For 15 sheets that contain tellurium, the table reports band gap, ionisation energy and electron affinity. All entries come from PBE0@PBE calculations run in GPAW 26.7.0. Structures used here were relaxed beforehand with PBE+D3(BJ).

| crystal | form | band gap (eV) | ionisation energy (eV) | electron affinity (eV) |
|---|---|---|---|---|
| TeI | single layer | 2.207 | 6.25 | 4.04 |
| MoTeS | 2 layers | 2.070 | 5.48 | 3.41 |
| Bi2Te2Se | 2 layers | 1.208 | 5.47 | 4.26 |
| Bi4Te2Se3S | 2 layers | 1.203 | 5.68 | 4.48 |
| MoTeSe | 4 layers | 1.488 | 4.65 | 3.16 |
| GaTe | turned 180°, Te over Ga | 1.974 | 5.51 | 3.54 |
| InTe | 2 layers | 2.049 | 5.61 | 3.56 |
| As2Te3 | single layer | 1.675 | 5.33 | 3.66 |
| In8Te2Se5S | single layer | 2.929 | 6.66 | 3.73 |
| Bi2Te3 | 3 layers | 1.186 | 5.28 | 4.09 |
| Ga3TeSe2 | single layer | 3.189 | 6.40 | 3.21 |
| CdPbTe2 | 3 layers | 1.783 | 5.94 | 4.15 |
| Bi2Te2S | single layer | 2.139 | 6.13 | 3.99 |
| Sb2Te3 | single layer | 1.838 | 5.38 | 3.54 |
| GaTeCl | single layer | 3.782 | 7.36 | 3.58 |

Ionisation energy and band gap tend to rise together here: where the ionisation energy is higher, the band gap is usually larger too. For Bi4Te2Se3S (ionisation energy 5.68 eV, band gap 1.203 eV) and Sb2Te3 (ionisation energy 5.38 eV, band gap 1.838 eV), the tendency fails: the higher ionisation energy belongs to Bi4Te2Se3S, yet its band gap is smaller. Of the entries, 3 contain gallium. Their mean band gap is 2.982 eV, against 1.815 eV for the remainder. Among all entries, GaTeCl shows the largest band gap (3.782 eV) and Bi2Te3 the smallest (1.186 eV).